### Screening results: electron affinity, ionisation energy and minimum direct gap for films with (11-20) faces

The table below lists the electron affinity, ionisation energy and minimum direct gap of 8 films with (11-20) faces, all calculated with WC in GPAW. Before these calculations, all structures had been relaxed with PBE.

| crystal | crystal structure | film | electron affinity (eV) | ionisation energy (eV) | minimum direct gap (eV) |
|---|---|---|---|---|---|
| Ga3AlN4(11-20) | P3m1 | 8.0 Å | 3.99 | 5.800 | 1.81 |
| CsRbH2(11-20) | R-3m | 4.4 Å | 0.78 | 3.188 | 2.41 |
| Ga2AsP(11-20) | R3m | 6.0 Å | 4.87 | 5.236 | 0.61 |
| ZnTe(11-20) | wurtzite | 4.4 Å | 2.99 | 5.678 | 2.69 |
| In2PN(11-20) | P3m1 | 7.8 Å | 4.58 | 5.254 | 0.72 |
| GaIn2SbP2(11-20) | P3m1 | 4.3 Å | 3.75 | 5.293 | 1.68 |
| PbSb2O6(11-20) | P-31m | 8.1 Å | 4.85 | 7.008 | 2.16 |
| GaAlN2(11-20) | R3m | 4.7 Å | 4.07 | 5.390 | 1.38 |

Among these crystals, Ga2AsP(11-20) has the largest electron affinity, at 4.87 eV, while CsRbH2(11-20) has the smallest electron affinity, at 0.78 eV. There is a general tendency for a larger minimum direct gap to come with a smaller electron affinity, with some exceptions. Not every crystal fits, though. PbSb2O6(11-20) has a minimum direct gap of 2.16 eV against 1.68 eV for GaIn2SbP2(11-20), but its electron affinity, at 4.85 eV, is larger than the 3.75 eV of GaIn2SbP2(11-20).